Calculations with PET-OMat-S in UPET 0.3.1 provided the mean nearest-neighbour distance, elastic constant C12 and shear modulus of the 8 crystals that contain ruthenium collected in the following table.

```
crystal     structure  mean nearest-neighbour distance (Å)  C12 (GPa)  shear modulus (GPa)
NiCuRu4         P-3m1                                 2.62        157                  111
Al3NiIrRu        P3m1                                 2.54        132                   89
Ti2RuSi2       P4/mbm                                 2.46        151                   94
Pt3Ru3W2        P-6m2                                 2.73        200                  138
Al4NiIrRu2       R-3m                                 2.54        118                  116
TaCo2Ru        P4/mmm                                 2.64        218                  118
LiRuP           P-62m                                 2.40        105                   70
Co8NiRu          P3m1                                 2.47        128                   97
```

In general, the mean nearest-neighbour distance tends to be larger where the elastic constant C12 is higher. One deviation concerns Ti2RuSi2 and Al4NiIrRu2. The elastic constant C12 is higher for Ti2RuSi2, at 151 GPa against 118 GPa, but the mean nearest-neighbour distance of Ti2RuSi2, 2.46 Å, is smaller than that of Al4NiIrRu2, 2.54 Å.